**Calculated formation energy, density and mean nearest-neighbour distance of crystals of space group P-3m1**

The formation energy, density and mean nearest-neighbour distance given here for 12 crystals of space group P-3m1 were obtained by calculation, with PBE as the method and VASP as the code.

```
crystal	formation energy (eV/atom)	density (g/cm³)	mean nearest-neighbour distance (Å)
CsLi3O2	-1.427	2.3	2.07
BaMg2P2	-0.948	3.2	2.77
Al5Cu	-0.011	3.5	2.73
ZrCo2Si6	-0.463	4.7	2.34
Ba4Nb2O9	-2.896	5.6	2.18
Al2GaIn3O9	-1.586	6.3	1.98
Ag3Bi2PS6	-0.085	6.4	2.73
Nb4BPS2	-0.829	6.6	2.44
La3Al2GaO9	-3.080	6.7	2.07
YGe2Pb2	-0.268	7.4	2.89
Al6Co2NiIr3	-0.779	9.8	2.55
PdRu4	0.023	12.1	2.65
```

In general, a higher formation energy goes along with a larger mean nearest-neighbour distance in these crystals, with some exceptions. The tendency does not hold for ZrCo2Si6 and BaMg2P2. Here the crystal with the higher formation energy is ZrCo2Si6 (-0.463 eV/atom against -0.948 eV/atom), but the mean nearest-neighbour distance of ZrCo2Si6 (2.34 Å) is smaller than that of BaMg2P2 (2.77 Å). Looking at the formation energy column, PdRu4 stands at the top with 0.023 eV/atom, whereas La3Al2GaO9, at -3.080 eV/atom, has the lowest formation energy of the table.